### Densities of states near the Fermi level of crystals that contain nitrogen

We calculated the densities of states near the Fermi level of 11 crystals that contain nitrogen with vdW-DF-cx, running the calculations in SIESTA. The table gathers the results. Before these calculations, the crystal structures had been relaxed with a different method, PBE. Unlike the other values, the mean atomic mass is simply worked out from the formula of each crystal.

```
crystal            DOS within 0.2 eV of the Fermi level (states/eV per atom)  mean atomic mass (u)
CoN (zinc blende)                                                       0.74                 36.47
NbMoN2 (P6_3/mmc)                                                       0.35                 54.22
MoN (P6_3/mmc)                                                          0.39                 54.98
HfTiN2 (P-6m2)                                                          0.28                 63.59
HfCrCN (R3m)                                                            0.48                 64.13
HfVN2 (P-6m2)                                                           0.46                 64.36
HfNbCN (R3m)                                                            0.34                 74.35
HfWMo2N4 (P2/m)                                                         0.44                 76.28
HfTiN (Cmmm)                                                            0.46                 80.12
ZrHfN (Cmmm)                                                            0.46                 94.57
Hf5CN4 (I4/m)                                                           0.27                 96.05
```

Plotting mean atomic mass against density of states near the Fermi level for these crystals would give no clear trend. Start by finding the ends of the range. CoN has the highest density of states near the Fermi level in the table, 0.74 states/eV per atom, and Hf5CN4 has the lowest density of states near the Fermi level, 0.27 states/eV per atom.